# Calculated effective hole mass and band gap of crystals that contain aluminium

The values of effective hole mass and band gap in this table are calculated, not measured. They come from r2SCAN runs in VASP for 14 crystals that contain aluminium. PBEsol was used for the preceding structure relaxation. The mean atomic mass is given for reference. It follows from the formula alone.

```
crystal      structure  mean atomic mass (u)  hole mass (mₑ)  band gap (eV)
AlGaIn2Se4          Pm                  80.3            0.34           1.08
AlGaInAs3           Cc                  72.7            0.16           1.12
AlIn2AsP2        I-4m2                  65.6            0.21           1.42
AlCuTeS     I2_12_12_1                  62.5            0.39           1.14
AlInAsN3          P2_1                  43.1            1.65           1.57
LuYAl2O6        P4/mmm                  41.4            0.75           3.51
ScAl2In2N5         R3m                  39.9            0.62           1.58
AlInO3             R3c                  38.0            2.81           3.10
Ga3AlN4             Pm                  36.5            0.52           2.88
LaSc2AlO6        P-3m1                  35.2            1.27           3.56
BaTiAl2O6        I-42m                  33.5            1.19           1.73
ScAl2GaN4         P4mm                  28.1            0.35           1.17
Li3Al2GaO6        C2/m                  20.0            1.35           6.04
Al2GaB3N6           Cm                  20.0            0.79           4.72
```

Sorting by band gap roughly sorts by effective hole mass in the same direction. The match is not exact. Compare LuYAl2O6 with AlInAsN3. The band gap of LuYAl2O6 is larger, at 3.51 eV versus 1.57 eV. Its effective hole mass, at 0.75 mₑ versus 1.65 mₑ, is smaller all the same. The mean effective hole mass is 1.47 mₑ for the 5 crystals that contain oxygen. It is 0.56 mₑ for the remaining ones. The largest effective hole mass here is 2.81 mₑ, for AlInO3. The smallest is 0.16 mₑ, for AlGaInAs3.

Calculations of this kind do not show whether all of these crystals can be made. Some exist only on paper.